We calculated the density of states near the Fermi level, Young's modulus and elastic constant C44 of 13 crystals that contain magnesium with PBEsol, using VASP 6.6.1. The table collects the results.

```
crystal,structure,DOS within 0.2 eV of the Fermi level (states/eV per atom),Young's modulus (GPa),C44 (GPa)
Mg3Ni,Cu3Au type,0.43,80.63,56.0
SrMgSi,P4/nmm,0.11,79.29,32.9
MgCu2,cubic Laves,0.41,127.62,60.2
Mg3GaC,Pm-3m,0.33,113.78,43.0
MgCd3,Cu3Au type,0.37,34.44,9.7
LaMg2Al3,P6/mmm,0.46,98.68,40.2
LiMgAuSn,F-43m,0.18,53.63,43.9
MgInNi2,Heusler,0.58,116.30,88.0
MgAg,R-3m,0.32,58.67,24.8
Mg3GaN,Pm-3m,0.30,134.01,64.2
MgAu,CsCl type,0.27,88.86,58.6
LiMg,CsCl type,0.41,43.23,29.3
MgHg,CsCl type,0.34,39.72,25.2
```

The density of states near the Fermi level ranges from 0.11 states/eV per atom for SrMgSi up to 0.58 states/eV per atom for MgInNi2. In this table the Young's modulus and the density of states near the Fermi level show no clear relation. Mg3Ni (Young's modulus 80.63 GPa) and SrMgSi (Young's modulus 79.29 GPa) are nearly level in Young's modulus. In density of states near the Fermi level they differ clearly, 0.43 states/eV per atom against 0.11 states/eV per atom.